Below are 11 point defects in crystals that contain silicon with their outward shift of the neighbours and defect formation energy, each calculated with PET-MAD-S 1.6 using UPET.

| crystal | crystal structure | defect | mean outward shift of neighbours (Å) | defect formation energy (eV) |
|---|---|---|---|---|
| Si4GeC3 | P-4m2 | Si-on-Ge antisite, cell of 32 atoms | -0.04 | -0.3 |
| Si5Ge7Sn2 | Imm2 | Si-on-Sn antisite, cell of 28 atoms | -0.17 | -0.1 |
| Si3Ge4 | R3m | Ge-on-Si antisite (site 6 of 6), cell of 42 atoms | 0.04 | 0.0 |
| TiTaSi2 | P-6m2 | Si vacancy, cell of 35 atoms | -0.12 | 0.9 |
| TiSi | Pnma | Ti vacancy, cell of 31 atoms | -0.09 | 1.5 |
| SiGe2C | P-4m2 | Ge vacancy, cell of 31 atoms | -0.08 | 1.7 |
| TiSi2 | Fddd | Ti vacancy, cell of 35 atoms | -0.04 | 2.5 |
| SiGe | I-4m2 | Ge vacancy (next to 4 Ge), cell of 29 atoms | -0.35 | 2.9 |
| Si7Ge | R3m | Si vacancy (site 2 of 7), cell of 31 atoms | -0.05 | 3.8 |
| Si3Ge | P3m1 | Ge vacancy, −1.5% biaxial strain in the (0001) plane, cell of 35 atoms | -0.30 | 3.9 |
| Hf6AlSiC4 | P-6m2 | Hf vacancy (site 1 of 3), cell of 35 atoms | 0.14 | 4.7 |

In this table, the Hf vacancy in Hf6AlSiC4 has the highest defect formation energy, at 4.7 eV, and the Si-on-Ge antisite in Si4GeC3 the lowest, at -0.3 eV. In this table there is no clear relation between the defect formation energy and the outward shift of the neighbours.